## Computed Young's modulus and formation energy of selected crystals that contain gold

Listed here are 8 crystals that contain gold together with their Young's modulus and formation energy, each obtained from an LDA calculation in SIESTA 5.4.2.

| crystal | structure | Young's modulus (GPa) | formation energy (eV/atom) |
|---|---|---|---|
| InAgAu3 | P3m1 | 36 | 0.005 |
| AuSn | CsCl type | 36 | −0.036 |
| GaAu3 | Cu3Au type | 49 | −0.064 |
| ZnAu3 | Cu3Au type | 80 | −0.138 |
| AlGaAu | half-Heusler | 78 | −0.329 |
| AlAu | R-3m | 78 | −0.338 |
| MgAuP | P-62m | 42 | −0.344 |
| MgAu | CsCl type | 113 | −0.665 |

Crystals with a higher Young's modulus mostly have a lower formation energy. For ZnAu3 (Young's modulus 80 GPa, formation energy −0.138 eV/atom) and MgAuP (Young's modulus 42 GPa, formation energy −0.344 eV/atom), the tendency fails: the higher Young's modulus belongs to ZnAu3, yet its formation energy is higher.